## Table: lattice parameter a and density of crystals of space group P4/nmm that contain carbon

I've put the lattice parameter a and density of 7 crystals of space group P4/nmm that contain carbon into the table below. The figures come from PET-OMAD-S calculations run in UPET 0.3.1.

```
crystal	a (Å)	density (g/cm³)
Nb2CN	3.1176	8.14
HfTiC2	3.1712	9.30
ZrHfC2	3.2815	9.76
ZrTaC2	3.2163	10.49
HfNbC2	3.2046	10.57
TaNbC2	3.1432	11.26
HfTaC2	3.1969	13.82
```

The lattice parameter a and the density seem to vary quite independently of each other in these crystals. ZrHfC2 has the largest lattice parameter a in the table, at 3.2815 Å, and Nb2CN the smallest, at 3.1176 Å.